# Results for crystals that contain sulfur: volumes per atom

Listed are 9 crystals that contain sulfur with their volumes per atom, as calculated by BLYP+D4 in VASP. Mean atomic masses are given for reference and were obtained from the formulae, not from the calculations.

```
crystal            volume per atom (Å³)  mean atomic mass (u)
BaS (rock salt)                    33.6                    85
CdS (zinc blende)                  25.7                    72
MoS2 (P-3m1)                       17.4                    53
CdS (wurtzite)                     25.7                    72
EuS (rock salt)                    24.9                    92
ZnS (wurtzite)                     19.8                    49
VS2 (CdI2 type)                    16.9                    38
MgS (rock salt)                    17.2                    28
HgS (zinc blende)                  26.9                   116
```

The volume per atom is largest for BaS, with 33.6 Å³, and smallest for VS2, with 16.9 Å³. A larger volume per atom mostly goes with a higher mean atomic mass. An exception is seen for CdS (zinc blende) and EuS: CdS (zinc blende) has the larger volume per atom of the two (25.7 Å³ against 24.9 Å³), yet its mean atomic mass is lower (72 u against 92 u).